## Table: maximum zone-centre phonon frequency without LO shift and Poisson's ratio of crystals that contain oxygen

For 17 crystals that contain oxygen, the table lists maximum zone-centre phonon frequency without LO shift and Poisson's ratio. These are calculated values, obtained with PBEsol in CP2K 2026.2.

| crystal | structure | max. phonon at Γ, no LO shift (cm⁻¹) | Poisson's ratio |
|---|---|---|---|
| TiSiO4 | F222 | 1105 | 0.369 |
| RbClO4 | P4_2/nmc | 1089 | 0.320 |
| TiSiO4 | F-43m | 1063 | 0.396 |
| InPO4 | I4_1/amd | 1018 | 0.321 |
| HfGeO4 | Amm2 | 963 | 0.251 |
| TiSiO4 | Cmmm | 844 | 0.349 |
| Sc2Ti2O7 | Fd-3m | 824 | 0.288 |
| WSiO4 | I-4m2 | 819 | 0.336 |
| KBaNbPbO6 | F-43m | 771 | 0.244 |
| Ba2ZrSnO6 | P4/mmm | 741 | 0.233 |
| LaLuO3 | P-6m2 | 623 | 0.337 |
| WO3 | ReO3 type | 592 | 0.269 |
| PdPb2O3 | Immm | 585 | 0.365 |
| ScInO3 | P3m1 | 556 | 0.382 |
| SrTiO3 | cubic perovskite | 554 | 0.235 |
| LuYO3 | P3m1 | 522 | 0.359 |
| Sr3ZnO | Pm-3m | 246 | 0.264 |

The Poisson's ratio and the maximum zone-centre phonon frequency without LO shift seem to vary quite independently of each other in these crystals. If you take the 4 crystals that contain silicon, their mean Poisson's ratio comes to 0.362, against 0.298 for the remainder. The Poisson's ratio hardly differs between TiSiO4 (F222) (0.369) and PdPb2O3 (0.365), whereas the maximum zone-centre phonon frequency without LO shift does: 1105 cm⁻¹ for TiSiO4 (F222), 585 cm⁻¹ for PdPb2O3.